# Ionisation energy, band gap and electron affinity for a set of films with (110) faces

Here we collect calculated values of the ionisation energy, band gap and electron affinity for 8 films with (110) faces. Every value comes from r2SCAN calculations run in GPAW.

| crystal | crystal structure | film | ionisation energy (eV) | band gap (eV) | electron affinity (eV) |
|---|---|---|---|---|---|
| Li3ICl2(110) | I4/mmm | 5.5 Å | 7.019 | 5.82 | 1.2 |
| Li2S(110) | antifluorite | 16.1 Å | 5.638 | 4.01 | 1.6 |
| SnC(110) | zinc blende | 8.9 Å, H-capped | 4.643 | 2.07 | 2.6 |
| Cd3TeSe2(110) | Cmc2_1 | 13.0 Å | 5.842 | 1.62 | 4.2 |
| GaAs(110) | zinc blende | 8.0 Å | 5.248 | 1.33 | 3.9 |
| ZnSiP2(110) | I-42d | 9.5 Å | 5.808 | 1.21 | 4.6 |
| Ge(110) | diamond | 18.3 Å, H-capped | 4.345 | 0.71 | 3.6 |
| AlSb(110) | zinc blende | 6.5 Å | 5.169 | 0.31 | 4.9 |

The electron affinity ranges from 1.2 eV for Li3ICl2(110) up to 4.9 eV for AlSb(110). There is a tendency, rather than a strict rule, for a larger band gap to accompany a smaller electron affinity. The trend does not hold for Cd3TeSe2(110) and Ge(110). Although the band gap of Cd3TeSe2(110) is larger (1.62 eV against 0.71 eV), its electron affinity of 4.2 eV is larger than the 3.6 eV of Ge(110).